### Mean nearest-neighbour distance and Debye temperature of crystals that contain tellurium

The table below lists 12 crystals that contain tellurium with their mean nearest-neighbour distance and Debye temperature, all of them calculated with PET-MAD-S 1.6+D3(BJ) in UPET 0.3.1.

| crystal | structure | mean nearest-neighbour distance (Å) | elastic Debye temperature (K) |
|---|---|---|---|
| CdTe | wurtzite | 2.821 | 153.5 |
| ZnCd2Te3 | C2 | 2.709 | 173.9 |
| Hg2TeSe | R3m | 2.709 | 128.6 |
| Cd2TeSe | P-4m2 | 2.703 | 163.4 |
| LiIn3P2Te2 | P-4m2 | 2.610 | 216.5 |
| Zn2Cd4Te5S | P1 | 2.602 | 184.4 |
| MgCd7Te2Se2S4 | Pm | 2.572 | 191.7 |
| Zn4Hg4Te5S3 | P3m1 | 2.556 | 179.9 |
| Zn3Te2Se | I-4m2 | 2.547 | 243.4 |
| Zn2TeSe | R3m | 2.491 | 247.2 |
| Ga6Cu2As3PTe4 | Fmm2 | 2.464 | 278.1 |
| Zn2Cd4TeS5 | C2 | 2.439 | 228.7 |

On the whole, the higher the Debye temperature, the smaller the mean nearest-neighbour distance, as a rule rather than without fail. An exception is LiIn3P2Te2: its Debye temperature is higher than that of Zn4Hg4Te5S3 (216.5 K against 179.9 K), yet its mean nearest-neighbour distance is larger (2.610 Å against 2.556 Å).